The table below lists the Fermi velocity and net spin moment per atom of 6 crystals that contain phosphorus, all calculated with LDA in CP2K 2026.2. Before these calculations, all structures had been relaxed with rev-vdW-DF2.

```json
[
  {"crystal": "MnInPCl", "structure": "R3m", "mean Fermi velocity (×10⁵ m/s)": 3.138, "net moment per atom (μB)": 0.76},
  {"crystal": "Mn2PBr", "structure": "P3m1", "mean Fermi velocity (×10⁵ m/s)": 1.789, "net moment per atom (μB)": 0.03},
  {"crystal": "CrPI", "structure": "R3m", "mean Fermi velocity (×10⁵ m/s)": 2.410, "net moment per atom (μB)": 0.67},
  {"crystal": "Mn2PI", "structure": "P3m1", "mean Fermi velocity (×10⁵ m/s)": 1.963, "net moment per atom (μB)": 0.01},
  {"crystal": "Mn2PCl", "structure": "P3m1", "mean Fermi velocity (×10⁵ m/s)": 1.586, "net moment per atom (μB)": 0.04},
  {"crystal": "Fe2PCl", "structure": "P4mm", "mean Fermi velocity (×10⁵ m/s)": 2.533, "net moment per atom (μB)": 1.17}
]
```

Of all the entries, MnInPCl has the highest Fermi velocity, at 3.138 ×10⁵ m/s, and Mn2PCl has the lowest, at 1.586 ×10⁵ m/s. On the whole, the net spin moment per atom goes up as the Fermi velocity goes up. Expect some exceptions. An exception to watch for is Mn2PI. Its Fermi velocity of 1.963 ×10⁵ m/s is above the 1.586 ×10⁵ m/s of Mn2PCl, and still its net spin moment per atom (0.01 μB) is smaller than that of Mn2PCl (0.04 μB). For Mn2PCl 1.586 ×10⁵ m/s, Mn2PBr 1.789 ×10⁵ m/s, Mn2PI 1.963 ×10⁵ m/s, where one element steps down its group, the Fermi velocity climbs steadily from one member to the next.